# Crystals that contain tantalum: mean nearest-neighbour distances

Here you will find calculated values of the mean nearest-neighbour distances for 11 crystals that contain tantalum. The calculations were done with SevenNet-0 in SevenNet 0.13.0. The mean atomic mass depends only on the formula and is listed for reference, not as a calculated result.

| crystal | mean atomic mass (u) | mean nearest-neighbour distance (Å) |
|---|---|---|
| Ta6AuSb (Pm-3) | 175.55 | 2.72 |
| Ta6Mo (C2/m) | 168.81 | 2.82 |
| Ta2CS (R-3m) | 101.49 | 2.31 |
| TaW3N4 (Pmm2) | 98.56 | 2.14 |
| TaSi2 (P6_422) | 79.04 | 2.58 |
| TaSi2Ge2C (P3m1) | 65.73 | 2.22 |
| Ta2NbMoO8 (P-1) | 56.56 | 2.03 |
| TaNbO5 (Pmn2_1) | 50.55 | 1.90 |
| TiTaO4 (P2_1/c) | 48.80 | 2.01 |
| K2TaSbO6 (P4/mmm) | 47.69 | 2.18 |
| Sc2TaNbO8 (Pmma) | 40.98 | 2.02 |

Ta6Mo has the largest mean nearest-neighbour distance in this set, 2.82 Å, while TaNbO5 has the smallest, 1.90 Å. The mean atomic mass and the mean nearest-neighbour distance tend to go together in this table: a higher mean atomic mass usually comes with a larger mean nearest-neighbour distance. Not every pair follows the trend. TaW3N4, whose mean atomic mass is higher than that of TaSi2Ge2C (98.56 u versus 65.73 u), has a mean nearest-neighbour distance of 2.14 Å, which is smaller than the 2.22 Å found for TaSi2Ge2C. Whether each of these crystals can be made is not something these calculations can show. Some exist only on paper.